## Table of maximum shift of a host atom, outward shift of the neighbours and defect formation energy for silicon vacancies

We now look at 14 silicon vacancies. Their maximum shift of a host atom, outward shift of the neighbours and defect formation energy, as given below, come from SevenNet-l3i5 calculations carried out in SevenNet.

| crystal | crystal structure | defect | max. shift of a host atom (Å) | mean outward shift of neighbours (Å) | defect formation energy (eV) |
|---|---|---|---|---|---|
| SiGeO4 | C2 | Si vacancy, cell of 35 atoms | 0.973 | -0.20 | 14.340 |
| Si3N4 | P6_3/m | Si vacancy, cell of 41 atoms | 0.211 | 0.14 | 11.082 |
| HgPt10Si2Pb | Pmmm | Si vacancy, cell of 27 atoms | 0.053 | -0.05 | 3.750 |
| Si9C | R3m | Si vacancy (site 3 of 9), cell of 39 atoms | 0.266 | -0.16 | 2.142 |
| Si7Ge2Sn | R3m | Si vacancy (site 7 of 7), cell of 29 atoms | 0.578 | -0.32 | 1.909 |
| Si3Ge5 | P3m1 | Si vacancy (site 1 of 3), cell of 31 atoms | 0.301 | -0.26 | 1.879 |
| CoSi2 | fluorite | Si vacancy, cell of 47 atoms | 0.495 | -0.50 | 1.858 |
| Si3Ge7 | R3m | Si vacancy (site 3 of 3), cell of 29 atoms | 0.443 | -0.25 | 1.856 |
| Si3Ge2 | R3m | Si vacancy (site 5 of 6), cell of 39 atoms | 0.584 | -0.33 | 1.581 |
| ZrTi3Si8 | Cm | Si vacancy (site 4 of 6), cell of 23 atoms | 0.134 | 0.00 | 1.496 |
| Ti3IrSi4 | Pmc2_1 | Si vacancy (site 1 of 4), cell of 31 atoms | 0.174 | -0.06 | 1.460 |
| SiGe3 | R-3m | Si vacancy, cell of 31 atoms | 2.043 | -0.54 | 1.388 |
| Ni5Pt3Si8 | Cm | Si vacancy (site 2 of 6), cell of 31 atoms | 0.163 | -0.01 | 1.257 |
| HfTi2TaSi8 | Pm | Si vacancy (site 2 of 8), cell of 23 atoms | 0.231 | -0.05 | 1.058 |

For the maximum shift of a host atom, the two extremes are the Si vacancy in SiGe3, at 2.043 Å, and the Si vacancy in HgPt10Si2Pb, at 0.053 Å. There is a general tendency for the outward shift of the neighbours to be smaller in crystals whose maximum shift of a host atom is larger.

Not every pair follows this. Although the Si vacancy in Si3N4 has a larger maximum shift of a host atom than the Si vacancy in HgPt10Si2Pb (0.211 Å against 0.053 Å), its outward shift of the neighbours is larger (0.14 Å against -0.05 Å). If we separate out the 6 crystals that contain germanium, their maximum shift of a host atom averages 0.820 Å. For the rest, the average is 0.216 Å. All defects considered here are neutral. Their energies are given for atoms exchanged with the pure elements.